The table lists defect formation energy and density of states near the Fermi level for 8 point defects in crystals that contain aluminium, calculated with PBE in Quantum ESPRESSO 7.5.

```
crystal     crystal structure                                             defect  defect formation energy (eV)  DOS within 0.4 eV of the Fermi level (states/eV per atom)
Al10WMo                  P312         Al vacancy (site 5 of 5), cell of 35 atoms                           2.0                                                       0.28
Al3Cu2                  P-3m1                   C interstitial, cell of 31 atoms                           2.1                                                       0.29
TiAl6W                   C2/m                   H interstitial, cell of 25 atoms                           0.6                                                       0.31
Al4Ni2AgRu               R-3m                Ru-on-Ni antisite, cell of 32 atoms                          -0.3                                                       0.34
Ti2AlN               P6_3/mmc                   C interstitial, cell of 33 atoms                           1.5                                                       0.48
Ba5Al5Pb                P-6m2         Al vacancy (4-fold site), cell of 32 atoms                           1.4                                                       0.50
AlNiCu                   P3m1                Al-on-Ni antisite, cell of 27 atoms                          -0.5                                                       0.54
Zr10Al6O                P-31m  Al-on-Zr antisite (site 3 of 3), cell of 34 atoms                          -0.2                                                       0.82
```

In most cases a higher defect formation energy comes with a lower density of states near the Fermi level. The C interstitial in Ti2AlN and the H interstitial in TiAl6W run against this: the C interstitial in Ti2AlN has the higher defect formation energy (1.5 eV against 0.6 eV), yet its density of states near the Fermi level is higher, 0.48 states/eV per atom against 0.31 states/eV per atom. A further exception: the Al vacancy in Ba5Al5Pb has the higher defect formation energy (1.4 eV against -0.3 eV), yet its density of states near the Fermi level is higher than that of the Ru-on-Ni antisite in Al4Ni2AgRu (0.50 states/eV per atom against 0.34 states/eV per atom). Of all entries, the Al-on-Zr antisite in Zr10Al6O has the highest density of states near the Fermi level at 0.82 states/eV per atom, while the Al vacancy in Al10WMo has the lowest at 0.28 states/eV per atom.

The defect energies assume neutral defects and atoms exchanged with the pure elements.